### Calculated Fermi velocity and density of crystals that contain nitrogen

The table below lists the Fermi velocity and density of 10 crystals that contain nitrogen, calculated with HSE06 in the unnamed code. The mean atomic mass listed in the table is not a calculated result. It follows directly from the chemical formula.

```
crystal,structure,mean Fermi velocity (×10⁵ m/s),density (g/cm³),mean atomic mass (u)
HfN,rock salt,12.40,13.838,96.25
ZrNbN2,P4/mmm,9.67,7.887,53.04
ZrHfN2,R-3m,9.55,10.541,74.43
HfTaCN,R3m,8.82,14.085,96.36
Hf2AlN,R-3m,6.28,10.506,99.49
Ga2PN,P4/mmm,5.80,5.779,46.11
LaN2,I4/mmm,5.68,6.480,55.64
NbAlN2,P3m1,3.62,5.177,36.98
Nb2AlN,R-3m,3.46,6.745,56.70
Ti2N,CdI2 type,3.08,5.004,36.58
```

Crystals with a higher density tend to have a higher Fermi velocity as well. Comparing HfTaCN with ZrNbN2 gives a counterexample. The density is higher for HfTaCN (14.085 g/cm³ against 7.887 g/cm³), while the Fermi velocity is lower (8.82 ×10⁵ m/s against 9.67 ×10⁵ m/s). Taking the 4 crystals that contain hafnium as a group gives a mean Fermi velocity of 9.26 ×10⁵ m/s, compared with 5.22 ×10⁵ m/s for the rest of the table.